Data on band gaps for crystals that contain aluminium

The table lists band gaps for 14 crystals that contain aluminium, calculated with HSE03 in VASP. Structures: relaxed with r2SCAN prior to the calculations reported here. The mean atomic mass derives from the composition alone and was not part of the calculations.

\begin{tabular}{lrr}
\hline
crystal & band gap (eV) & mean atomic mass (u) \\
\hline
Al2GaSb3 (Cc) & 1.162 & 81.49 \\
AlGa4Sb3N2 (R3m) & 0.000 & 69.92 \\
Al2GaInSb2P2 (Cm) & 0.581 & 68.00 \\
Ga3AlAs4 (P-43m) & 1.517 & 66.98 \\
AlGaSbP (P3m1) & 0.000 & 62.36 \\
AlInAsP (R3m) & 1.865 & 61.92 \\
GaAl3As4 (P-43m) & 1.743 & 56.29 \\
AlInAg2W4O16 (P2) & 3.059 & 56.20 \\
AlGa6InN8 (P1) & 2.715 & 42.01 \\
Al3Ga2AsN4 (Imm2) & 0.000 & 35.13 \\
SrZrAl2O6 (P4/mmm) & 2.820 & 32.88 \\
Al7InN8 (P-3m1) & 4.928 & 25.98 \\
ScAl3N4 (Cm) & 4.782 & 22.74 \\
AlN (P4\_2/mnm) & 4.992 & 20.49 \\
\hline
\end{tabular}

A higher mean atomic mass mostly goes with a smaller band gap in this set. An exception is Ga3AlAs4: its mean atomic mass is higher than that of Al3Ga2AsN4 (66.98 u against 35.13 u), but its band gap is larger (1.517 eV against 0.000 eV). Al2GaSb3 and AlGaSbP also depart from the tendency. Al2GaSb3 has the higher mean atomic mass (81.49 u vs. 62.36 u) but the larger band gap (1.162 eV vs. 0.000 eV). For the 8 entries that contain gallium, the mean band gap is 0.965 eV, compared with 3.741 eV for all other entries.